We calculate band gaps for 17 crystals of two elements with RS-DDH, running VASP 6.6.1, and list the results below. We take structures that were relaxed beforehand with r2SCAN, not with the method of these calculations. The column of mean atomic mass comes from the chemical formula alone.

```
crystal,structure,mean atomic mass (u),band gap (eV)
AlSb,P4_2/mnm,74.37,1.23
HfSe2,Pca2_1,112.14,1.23
CdTe,zinc blende,120.00,1.30
MoN2,P6_3/mmc,41.32,1.44
Cu2O,Pn-3m,47.70,1.58
AlAs,zinc blende,50.95,2.13
MgSe,rock salt,51.64,2.78
GaN,zinc blende,41.87,3.06
TiO2,Pbca,26.62,3.69
SnO2,C2/m,50.24,3.74
TiO2,C2/m,26.62,4.58
HfO2,Pnma,70.16,5.15
CaO,rock salt,28.04,6.13
HfO2,Pca2_1,70.16,6.35
ZrO2,C2/m,41.07,6.80
SiO2,P6_222,20.03,9.99
SiO2,P3_221,20.03,10.13
```

The band gap and the mean atomic mass tend to move in opposite directions: a larger band gap usually comes with a lower mean atomic mass. HfO2 (Pnma) and MoN2 do not fit the tendency. With the larger band gap (5.15 eV against 1.44 eV), HfO2 (Pnma) still has the higher mean atomic mass (70.16 u against 41.32 u). For the 10 entries that contain oxygen, the mean band gap comes to 5.81 eV. The other entries give 1.88 eV.